**Computed maximum atomic spin moments of crystals that contain iron**

The table lists maximum atomic spin moments for 10 crystals that contain iron, calculated at the PBEsol level with GPAW 26.7.0. Mean atomic masses derive from the chemical formulas, not from the calculations.

```
crystal       structure  mean atomic mass (u)  max. spin moment of an atom (μB)
YFePt4            P-6m2                 154.2                              2.61
FeCoPdPt           Pmmm                 104.1                              2.96
MnFe2Pt           P-6m2                  90.4                              2.65
Fe2Co3Ni2Pt        Fmm2                  75.1                              2.59
Cr3Fe2Se8           R3m                  69.2                              2.72
MnFeCoNi5          Pmm2                  57.9                              2.97
Fe4Ni              Fmmm                  56.4                              2.34
MnFe5              P2/m                  55.7                              2.19
Ti2V2Mn2FeCo       P4mm                  52.8                              0.56
CaY2FeO6            R-3                  37.0                              1.74
```

Where the maximum atomic spin moment is larger, the mean atomic mass is usually higher too. One departure: MnFeCoNi5 exceeds YFePt4 in maximum atomic spin moment (2.97 μB against 2.61 μB), while its mean atomic mass of 57.9 u is lower than the 154.2 u of YFePt4. Extremes of maximum atomic spin moment: MnFeCoNi5 at 2.97 μB and Ti2V2Mn2FeCo at 0.56 μB.